For 12 crystals that contain carbon, the densities of states near the Fermi level were calculated with LAK using VASP, and the results are collected in the table. Before these calculations, the structures were relaxed with rev-vdW-DF2. The mean atomic mass was taken from the chemical formula and was not calculated.

| crystal | structure | mean atomic mass (u) | DOS within 0.2 eV of the Fermi level (states/eV per atom) |
|---|---|---|---|
| SiGe6C3 | R3m | 50.0 | 0.26 |
| SiC | WC type | 20.0 | 0.26 |
| Ti2Si3Sn2C3 | R3m | 45.3 | 0.37 |
| Si3Ge2Sn2C3 | R3m | 50.3 | 0.14 |
| Ta2Si3GeC4 | P3m1 | 56.7 | 0.41 |
| SiSnPbC | R3m | 91.5 | 0.25 |
| HfSi4SnC4 | R3m | 45.8 | 0.22 |
| GeSnPbC | R3m | 102.6 | 0.18 |
| NbGeSnC | R3m | 74.1 | 0.39 |
| SiSn6C3 | R3m | 77.6 | 0.37 |
| Si3Sn2Pb2C3 | R3m | 77.2 | 0.27 |
| Si4GeSnC4 | R3m | 35.2 | 0.13 |

No clear connection between the mean atomic mass and the density of states near the Fermi level was found in this set. Of the crystals in the table, Ta2Si3GeC4 had the highest density of states near the Fermi level, at 0.41 states/eV per atom, and Si4GeSnC4 the lowest density of states near the Fermi level, at 0.13 states/eV per atom.